**Calculated band gap, effective hole mass and mean nearest-neighbour distance of crystals of four elements**

For 7 crystals of four elements, the table shows band gap, effective hole mass and mean nearest-neighbour distance. These are results of PBEsol calculations run in VASP 6.6.1. Calculations with PBEsol usually give band gaps below the measured ones.

| crystal | structure | band gap (eV) | hole mass (mₑ) | mean nearest-neighbour distance (Å) |
|---|---|---|---|---|
| HfTi2SnO8 | P3m1 | 3.8 | 1.5 | 1.823 |
| Zr2SnPb3O9 | Pm | 2.6 | 0.8 | 2.100 |
| ZrHf2SnO8 | Immm | 2.6 | 1.8 | 2.074 |
| ZnGaTlO4 | R3m | 0.4 | 0.6 | 1.999 |
| MgCd3HgS5 | R3m | 0.7 | 0.3 | 2.505 |
| Mg5HgTe4Se2 | P3m1 | 0.6 | 0.3 | 2.684 |
| ScTaPb2O6 | Fm-3m | 2.5 | 0.5 | 2.164 |

The tendency is for the effective hole mass to be larger in crystals whose band gap is larger. MgCd3HgS5 goes against this. Its band gap is larger than that of ZnGaTlO4 (0.7 eV against 0.4 eV), yet its effective hole mass is smaller (0.3 mₑ against 0.6 mₑ). The band gap ranges from 0.4 eV for ZnGaTlO4 to 3.8 eV for HfTi2SnO8.